## Computed density and volume per atom of crystals that contain oxygen

This table collects calculated density and volume per atom for 14 crystals that contain oxygen. The calculations used PBE and were carried out in VASP. Mean atomic masses are taken from the chemical formulas, not from the calculations.

```
crystal           density (g/cm³)  mean atomic mass (u)  volume per atom (Å³)
LaHfO (P4/mmm)               9.35                 111.1                 19.74
Sn2PbO3 (Pmmn)               6.92                  82.1                 19.69
NaHfO (P6_3/mmc)             6.32                  72.5                 19.05
GeSnO2 (P4mm)                5.51                  55.8                 16.83
SiO2 (P6_322)                2.05                  20.0                 16.20
Sr2ZrO3 (P-3m1)              5.91                  52.4                 14.72
Ta2Si2O (P4mm)               9.98                  86.8                 14.45
Sc2TaO2 (P6/mmm)             7.06                  60.6                 14.25
CeO2 (R3m)                   7.01                  57.4                 13.60
TaNb2O5 (C2/m)               7.88                  55.8                 11.77
CaLi2O2 (P-3m1)              2.67                  17.2                 10.71
HfSiO4 (P2/c)                7.68                  45.1                  9.75
Li2TaO2 (P6/mmm)             7.73                  45.4                  9.75
Si8O15 (Pmm2)                4.02                  20.2                  8.35
```

Crystals with a higher mean atomic mass tend to have a larger volume per atom as well, though not without exception. The tendency does not hold for TaNb2O5 and SiO2. Although TaNb2O5 has a higher mean atomic mass (55.8 u against 20.0 u), its volume per atom is smaller (11.77 Å³ against 16.20 Å³). LaHfO shows the largest volume per atom in the table (19.74 Å³). The smallest volume per atom belongs to Si8O15 (8.35 Å³).